## Densities of states at the Fermi level for a set of crystals of four elements

For 7 crystals of four elements, the densities of states at the Fermi level were calculated with LDA, using SIESTA, and are collected in the table below. The crystal structures were relaxed beforehand with PBE. Of the listed quantities, the mean atomic mass is the one that does not depend on the calculations, since the formula determines it.

| crystal | structure | mean atomic mass (u) | DOS at the Fermi level (states/eV per atom) |
|---|---|---|---|
| MnNiPdPt | Pmmm | 103.78 | 1.011 |
| RbBaFe4As4 | Cmmm | 74.59 | 0.935 |
| Sr2ZrRuO6 | P4/mmm | 46.35 | 0.453 |
| ZnAlCuSb2 | Pmmm | 79.89 | 0.421 |
| PdPtSiGe | Pm | 100.55 | 0.268 |
| SrCaNb2O6 | P4/mmm | 40.95 | 0.258 |
| MgMnGe2N4 | Cm | 35.07 | 0.144 |

With 1.011 states/eV per atom, the density of states at the Fermi level of MnNiPdPt is the highest in the table. The density of states at the Fermi level of MgMnGe2N4, 0.144 states/eV per atom, is the lowest. As a tendency, a higher mean atomic mass goes with a higher density of states at the Fermi level. A few crystals may depart from it. An exception can be seen in PdPtSiGe and RbBaFe4As4. With a mean atomic mass of 100.55 u against 74.59 u, PdPtSiGe has the higher mean atomic mass, and still its density of states at the Fermi level is lower: 0.268 states/eV per atom against 0.935 states/eV per atom for RbBaFe4As4.